**Ionisation energy, energy above the bulk and electron affinity across sheets that contain molybdenum**

Here we give the ionisation energy, energy above the bulk and electron affinity for 10 sheets that contain molybdenum. These are calculated values, obtained with rev-vdW-DF2 in VASP.

```
crystal           form  ionisation energy (eV)  energy above the bulk (J/m²)  electron affinity (eV)
Mo2Te3Se      2 layers                     4.8                          0.38                     4.0
MoTe2         4 layers                     5.0                          0.39                     4.2
WMo2Se6   single layer                     5.5                          0.36                     3.9
MoCl3     single layer                     5.5                          0.23                     5.1
W2MoS6    single layer                     6.0                          0.37                     4.2
MoSiH4N2  single layer                     6.5                          0.23                     4.7
WMoBr4O4  single layer                     7.0                          0.11                     6.0
CdMoTeO6      2 layers                     8.2                          0.45                     5.2
MoSnO5    single layer                     8.5                          0.39                     6.0
MoO3          3 layers                     8.7                          0.28                     7.0
```

Of all the crystals in the table, CdMoTeO6 has the highest energy above the bulk (0.45 J/m²) and WMoBr4O4 has the lowest energy above the bulk (0.11 J/m²). Knowing the energy above the bulk of a crystal in this set tells us little about its electron affinity. Averaged over the 3 crystals that contain tellurium, the energy above the bulk is 0.41 J/m². For the remaining crystals the mean is 0.28 J/m².